The density and volume per atom of 10 crystals of space group Pmm2, calculated at the SevenNet-l3i5 level with SevenNet, are listed in the table. Mean atomic masses were obtained from the formulae rather than from the calculations.

```json
[
  {"crystal": "Ba5SrGaBiO2", "mean atomic mass (u)": 108.5, "density (g/cm³)": 5.42, "volume per atom (Å³)": 33.3},
  {"crystal": "CsGaSeO", "mean atomic mass (u)": 74.4, "density (g/cm³)": 4.74, "volume per atom (Å³)": 26.1},
  {"crystal": "Ga4AsP3", "mean atomic mass (u)": 55.8, "density (g/cm³)": 4.32, "volume per atom (Å³)": 21.4},
  {"crystal": "CuAg5Sn2", "mean atomic mass (u)": 105.0, "density (g/cm³)": 9.31, "volume per atom (Å³)": 18.7},
  {"crystal": "LaTaPb2O6", "mean atomic mass (u)": 83.0, "density (g/cm³)": 7.62, "volume per atom (Å³)": 18.1},
  {"crystal": "Cu3Pt3SnSb", "mean atomic mass (u)": 127.0, "density (g/cm³)": 13.23, "volume per atom (Å³)": 15.9},
  {"crystal": "BaZrHfPbO6", "mean atomic mass (u)": 71.0, "density (g/cm³)": 7.84, "volume per atom (Å³)": 15.0},
  {"crystal": "BaSrHfTiO6", "mean atomic mass (u)": 54.7, "density (g/cm³)": 6.61, "volume per atom (Å³)": 13.8},
  {"crystal": "CoNiSi2", "mean atomic mass (u)": 43.4, "density (g/cm³)": 6.36, "volume per atom (Å³)": 11.3},
  {"crystal": "HfTiNb2O8", "mean atomic mass (u)": 45.0, "density (g/cm³)": 6.83, "volume per atom (Å³)": 11.0}
]
```

- The volumes per atom range from 11.0 Å³ for HfTiNb2O8 to 33.3 Å³ for Ba5SrGaBiO2.
- A broad positive correlation between volume per atom and mean atomic mass is observed, with a larger volume per atom mostly going together with a higher mean atomic mass.
- One counterexample is found in CsGaSeO, whose volume per atom is larger than that of Cu3Pt3SnSb (26.1 Å³ against 15.9 Å³) while its mean atomic mass is lower (74.4 u against 127.0 u).
- For the 3 crystals that contain gallium, the volume per atom averages 26.9 Å³, against 14.8 Å³ for all other entries.